Computed density and mean nearest-neighbour distance for crystals of space group P4/mmm that contain molybdenum

We calculated the density and mean nearest-neighbour distance of 12 crystals of space group P4/mmm that contain molybdenum with PBE, using Quantum ESPRESSO, and collected the results in the table.

```
crystal	density (g/cm³)	mean nearest-neighbour distance (Å)
Nb2Ru9Mo	11.31	2.72
TaMo5	11.31	2.75
TiMo5	9.25	2.72
TiMo3	8.85	2.73
RbYMo2O6	6.10	2.14
TaMo3	11.95	2.76
TiIn2MoO6	6.24	2.11
Li2TiMoO6	3.67	1.99
Al5CuWMo	6.72	2.67
AlRu2Mo	9.45	2.65
IrMoO6	5.83	1.89
MoTeO6	4.75	1.90
```

Crystals with a higher density mostly have a larger mean nearest-neighbour distance as well. One pair that goes against it is AlRu2Mo (density 9.45 g/cm³, mean nearest-neighbour distance 2.65 Å) and TiMo3 (density 8.85 g/cm³, mean nearest-neighbour distance 2.73 Å). AlRu2Mo has the higher density, yet its mean nearest-neighbour distance is smaller. Take the 5 crystals that contain oxygen. Their mean density is 5.32 g/cm³, against 9.83 g/cm³ for the others.